Crystals that contain iodine and their computed density and band gap

The table below covers 11 crystals that contain iodine. For each one it gives the density and band gap as I computed them with PBEsol in VASP.

```
crystal             structure  density (g/cm³)  band gap (eV)
Li2IBr                    R3m            3.271           3.94
KI                       Cmcm            3.415           3.46
LiH2IO                   Cmcm            3.419           3.69
RbZnH2I3O                  Cc            3.999           2.81
Ca2MgCdI2N2              Cmm2            4.067           0.64
Sn2INF4                  Pmmm            4.154           0.00
KHgI3        cubic perovskite            5.032           0.00
CsCdI3       cubic perovskite            5.074           0.00
LuCuIN                   P3m1            8.145           1.19
Au2I3                    R-3c            8.555           0.00
Bi4INO4                  C2/m            9.357           0.32
```

The density ranges from 3.271 g/cm³ for Li2IBr up to 9.357 g/cm³ for Bi4INO4. Crystals with a larger band gap mostly have a lower density, though not in every case. I'd point to LuCuIN and Sn2INF4 as one exception. The band gap is 1.19 eV for LuCuIN and 0.00 eV for Sn2INF4, while the density is 8.145 g/cm³ for LuCuIN and 4.154 g/cm³ for Sn2INF4, so the density of LuCuIN is higher despite its larger band gap. Another exception is Bi4INO4: its band gap is larger than that of KHgI3 (0.32 eV against 0.00 eV), yet its density is higher (9.357 g/cm³ against 5.032 g/cm³).